**Crystals of space group I422: transverse speed of sound, minimum optical phonon frequency and Poisson's ratio**

The table gives transverse speed of sound, minimum optical phonon frequency and Poisson's ratio for 7 crystals of space group I422, calculated with PET-OMAD-S in UPET.

```
crystal    transverse speed of sound (km/s)  min. optical phonon at Γ (cm⁻¹)  Poisson's ratio
Ta4BC                                   3.0                            67.07             0.26
ZnAl4Pd                                 2.5                            92.96             0.37
In4CuAg                                 1.4                            59.33             0.38
AuRhPb4                                 1.2                            41.50             0.38
HgRhPb4                                 1.1                            17.68             0.39
KNaAl2Te4                               1.8                            50.89             0.24
PtRhPb4                                 1.3                            48.76             0.37
```

Broadly, minimum optical phonon frequency rises with transverse speed of sound. An exception is Ta4BC. Its transverse speed of sound, 3.0 km/s, is higher than that of ZnAl4Pd, 2.5 km/s, but its minimum optical phonon frequency, 67.07 cm⁻¹, is lower than the 92.96 cm⁻¹ of ZnAl4Pd. The highest transverse speed of sound is that of Ta4BC, at 3.0 km/s, and the lowest is that of HgRhPb4, at 1.1 km/s. The transverse speed of sound averages 1.2 km/s among the 3 crystals that contain lead and 2.2 km/s among the rest.